Listed here are 8 crystals that contain manganese together with their mean nearest-neighbour distance, density, net spin moment per atom and formation energy. The calculations used PBE as implemented in VASP.

| crystal | structure | mean nearest-neighbour distance (Å) | density (g/cm³) | net moment per atom (μB) | formation energy (eV/atom) |
|---|---|---|---|---|---|
| MnMoB8 | P2/m | 1.8255 | 5.0 | 0.1 | -0.21 |
| MnFeSO | Cm | 2.0202 | 4.6 | 0.0 | -0.77 |
| Mn2FeCo2 | I4/mmm | 2.4177 | 8.8 | 0.8 | 0.05 |
| Mn2PF | R-3m | 2.4269 | 4.4 | 0.0 | -0.74 |
| MnFeCo6 | P4/mmm | 2.4951 | 8.7 | 1.7 | 0.05 |
| MnPd2Ru | Pmmm | 2.7079 | 10.5 | 0.9 | 0.06 |
| K2Mn2AsP | P4mm | 2.7166 | 2.8 | 0.0 | -0.43 |
| Na2MnZnBi2 | P-4m2 | 3.0129 | 6.2 | 0.0 | -0.15 |

On the whole, density follows formation energy: where the formation energy is higher, the density tends to be higher. The trend does not hold for K2Mn2AsP and MnFeSO. Although the formation energy of K2Mn2AsP is higher (-0.43 eV/atom versus -0.77 eV/atom), its density is lower (2.8 g/cm³ versus 4.6 g/cm³). The highest density in the table belongs to MnPd2Ru, at 10.5 g/cm³, and the lowest to K2Mn2AsP, at 2.8 g/cm³. PBE tends to overestimate volumes slightly, and the densities it gives are therefore slightly too low.